For 8 yttrium-doped crystals I computed the gap between filled and empty levels and substitution energy using PBE as implemented in CP2K. The values are collected below.

\begin{tabular}{lrrrr}
\hline
crystal & crystal structure & defect & gap between filled and empty levels (eV) & substitution energy (eV) \\
\hline
Al2GaInN4 & P3m1 & Y-doped, cell of 32 atoms & 1.441 & -2.89 \\
La2Ti2O7 & Cmc2\_1 & Y-doped, cell of 44 atoms & 2.951 & -0.35 \\
La2O3 & P-3m1 & Y-doped, cell of 30 atoms & 3.858 & -0.24 \\
LuPO4 & I4\_1/amd & Y-doped, cell of 36 atoms & 5.746 & -0.19 \\
HfSiC2 & R3m & Y-doped, +2.25\% biaxial strain in the (0001) plane, cell of 28 atoms & 0.221 & 1.99 \\
ZrO2 & P2\_1/c & Y-doped, cell of 24 atoms & 0.000 & 2.15 \\
ZrHfO4 & P2\_1 & Y-doped, cell of 24 atoms & 0.000 & 2.16 \\
Zr3HfO8 & Pmm2 & Y-doped, cell of 48 atoms & 0.000 & 2.18 \\
\hline
\end{tabular}

On the whole, the gap between filled and empty levels is smaller where the substitution energy is higher. An exception I find is Y-doped LuPO4, whose substitution energy (-0.19 eV) is higher than that of Y-doped Al2GaInN4 (-2.89 eV) while its gap between filled and empty levels (5.746 eV) is larger than that of Y-doped Al2GaInN4 (1.441 eV). For the 3 entries that contain zirconium, the mean gap between filled and empty levels comes to 0.000 eV, compared with 2.843 eV for all others. I treat the defects as neutral and give their energies for atoms exchanged with the pure elements.